Table of formation energy, minimum direct gap, density and volume per atom for crystals that contain lanthanum

Calculated formation energy, minimum direct gap, density and volume per atom of 21 crystals that contain lanthanum. Method PBE, program unnamed. PBE usually gives volumes slightly larger than measured, and so densities slightly too low.

| crystal | structure | formation energy (eV/atom) | minimum direct gap (eV) | density (g/cm³) | volume per atom (Å³) |
|---|---|---|---|---|---|
| LaMnFeIr2As12 | P-1 | -0.4821 | 0.595 | 8.270 | 18.1 |
| LaLuO3 | R-3c | -3.4118 | 3.918 | 7.970 | 15.1 |
| LaAl2BiO6 | R32 | -2.6490 | 2.781 | 7.430 | 11.1 |
| LaTaPb2O6 | Amm2 | -2.2497 | 2.885 | 7.391 | 18.7 |
| LaAgO2 | I4_1/amd | -2.1037 | 1.305 | 6.783 | 17.1 |
| NaLaTi4Pb2O12 | P-42m | -2.6439 | 1.835 | 6.559 | 12.1 |
| BaNaLaTeO6 | F-43m | -2.1394 | 2.799 | 6.157 | 14.1 |
| KLaSn2O6 | P4/mmm | -2.0812 | 1.712 | 6.132 | 13.8 |
| LaTi2AgO6 | P4/mmm | -2.7133 | 2.123 | 6.082 | 12.0 |
| La2YAl3O9 | P-3m1 | -3.2294 | 3.496 | 6.060 | 10.8 |
| La4N3F3 | P2/m | -2.3343 | 1.211 | 6.016 | 18.1 |
| La2YAlO6 | P4/mmm | -3.0558 | 1.878 | 5.950 | 13.7 |
| LaF3 | Pnma | -4.1430 | 6.238 | 5.529 | 14.7 |
| La2Y2Sc2O9 | P3m1 | -3.3506 | 2.976 | 5.495 | 13.9 |
| KLaHf2O6 | C2/m | -3.1215 | 3.810 | 5.466 | 19.2 |
| La2ScAlO6 | R3 | -3.1546 | 4.125 | 5.424 | 13.6 |
| KLaZr2O6 | Pmm2 | -3.1845 | 3.572 | 5.222 | 14.5 |
| NaLaSeO | R3m | -2.1142 | 2.079 | 4.713 | 22.6 |
| La2BeSb2Se | P-6m2 | -0.6620 | 0.661 | 4.625 | 36.5 |
| La2BeSb2S | P-6m2 | -0.6517 | 0.469 | 4.466 | 34.9 |
| RbKLa2S4 | C2/m | -1.9205 | 2.781 | 3.628 | 30.4 |

Where minimum direct gap is larger, formation energy is mostly lower. For RbKLa2S4 the minimum direct gap is larger than for La4N3F3 (2.781 eV, 1.211 eV), but the formation energy is higher (-1.9205 eV/atom, -2.3343 eV/atom). The same holds for LaTaPb2O6 against La2YAlO6, where the minimum direct gap is larger for LaTaPb2O6 (2.885 eV against 1.878 eV) while the formation energy is higher (-2.2497 eV/atom against -3.0558 eV/atom). 15 crystals contain oxygen. Their mean formation energy is -2.7468 eV/atom, that of the others -1.6989 eV/atom. LaMnFeIr2As12 has the highest formation energy (-0.4821 eV/atom), and LaF3 has the lowest formation energy (-4.1430 eV/atom).